## Crystals with the wurtzite structure: minimum optical phonon frequency, lattice parameter c, effective hole mass and Poisson's ratio

The table below lists the calculated minimum optical phonon frequency, lattice parameter c, effective hole mass and Poisson's ratio of 9 crystals with the wurtzite structure, obtained with PBEsol in VASP.

```
crystal	min. optical phonon at Γ (cm⁻¹)	c (Å)	hole mass (mₑ)	Poisson's ratio
SiC	253.36	5.050	0.733	0.1744
GeC	149.32	5.295	0.464	0.1752
BeSe	94.91	5.971	0.436	0.2271
GaAs	56.87	6.577	0.079	0.2455
MgO	192.22	5.016	0.969	0.3387
LiBr	43.13	6.615	1.048	0.3696
ZnO	94.85	5.225	0.389	0.3723
CuBr	37.17	6.499	0.426	0.3910
AgCl	11.27	6.670	0.737	0.4708
```

Reading down the column, AgCl has the highest Poisson's ratio, 0.4708, and SiC the lowest, 0.1744. As a rule, though not without exceptions, a higher minimum optical phonon frequency goes with a lower Poisson's ratio in this table.

MgO runs against this trend. Its minimum optical phonon frequency is higher than that of BeSe (192.22 cm⁻¹ against 94.91 cm⁻¹), yet its Poisson's ratio is higher (0.3387 against 0.2271). Similar minimum optical phonon frequency does not guarantee similar Poisson's ratio, as BeSe (94.91 cm⁻¹, 0.2271) and ZnO (94.85 cm⁻¹, 0.3723) show.